All values of band gap and mean nearest-neighbour distance in the table refer to 10 crystals of space group P2/m that contain oxygen and were computed with GPAW 26.7.0 at the PBE level.

```
crystal    band gap (eV)  mean nearest-neighbour distance (Å)
HfSi3O8              1.8                               1.8389
ZrSi2GeO8            1.5                               1.8518
SiGe2SnO8            1.4                               1.8875
Co2NiPdO4            0.0                               1.8893
VAlCu4O8             0.0                               1.9067
InCu7O4              0.2                               1.9248
HfV3O8               0.0                               1.9446
Hf3TiO8              2.3                               2.0496
Cd4SiSnO8            0.6                               2.0569
Mg2ZnGeO4            1.6                               2.1586
```

In this set of crystals, knowing the band gap gives little indication of the mean nearest-neighbour distance. Averaged over the 3 crystals that contain germanium, the band gap is 1.5 eV, compared with 0.7 eV for the others.